## Films that contain indium: electron affinity, band gap and mean nearest-neighbour distance

For 7 films that contain indium I calculated the electron affinity, band gap and mean nearest-neighbour distance with PBEsol, using VASP 6.6.1, and collected the results in the table below.

```
crystal           crystal structure    film  electron affinity (eV)  band gap (eV)  mean nearest-neighbour distance (Å)
GaIn2P3(100)                  I-4m2   6.1 Å                     4.8          0.345                                2.449
In5SbAs3P(11-20)                R3m   6.5 Å                     4.6          0.357                                2.624
AlGaInBiSb4(100)                I-4  12.8 Å                     4.3          0.570                                2.697
AlIn2As3(010)                  Imm2  12.6 Å                     4.1          0.920                                2.521
Al2Ga2InP5(100)                Imm2   7.8 Å                     4.3          1.035                                2.357
ScInN2(100)                    C2/m   6.9 Å                     2.8          1.327                                2.219
InBr(010)                      Cmcm   6.0 Å                     2.7          2.266                                2.970
```

There is a general tendency for the band gap to be smaller when the electron affinity is larger, but it is a tendency, not a strict rule. Al2Ga2InP5(100) and AlIn2As3(010) go against the trend. The electron affinity is larger for Al2Ga2InP5(100) (4.3 eV versus 4.1 eV), but the band gap of Al2Ga2InP5(100) (1.035 eV) is larger than that of AlIn2As3(010) (0.920 eV). If you sort by electron affinity, GaIn2P3(100) comes out on top with 4.8 eV and InBr(010) at the bottom with 2.7 eV. If you take the 3 entries that contain phosphorus, their electron affinity averages 4.6 eV. For the others the average is 3.5 eV.